# Crystals of space group P4/mmm: density of states near the Fermi level and volume per atom

The entries in the table are the density of states near the Fermi level and volume per atom of 14 crystals of space group P4/mmm, computed with AM05 in VASP. The mean atomic mass is simply obtained from the formula, whereas the other values come from the calculations.

```
crystal	DOS within 0.2 eV of the Fermi level (states/eV per atom)	volume per atom (Å³)	mean atomic mass (u)
InPbTe2	0.41	31.871	144
InPbSe2	0.32	26.927	120
InPbS2	0.29	24.164	97
InPbO2	0.30	16.207	89
TiNbAl2Ru4	0.55	13.955	75
TiTaPb2O6	0.29	12.655	74
TiNbPb2O6	0.24	12.747	65
Sr2ZrTaO6	0.19	13.594	54
CdPbH4	0.13	12.225	54
Ba2TiNbO6	0.20	13.233	51
Al3Co2Ru	0.44	11.939	50
CrInCN	0.58	11.140	48
CuPbH4	0.20	9.604	46
K2LiFeH6	0.54	11.377	15
```

On the whole, the volume per atom is larger where the mean atomic mass is higher. An exception is found in TiTaPb2O6 and Sr2ZrTaO6, where the crystal with the higher mean atomic mass, TiTaPb2O6 (74 u against 54 u), has the smaller volume per atom, 12.655 Å³ against 13.594 Å³. The largest volume per atom in the table belongs to InPbTe2 (31.871 Å³), the smallest to CuPbH4 (9.604 Å³).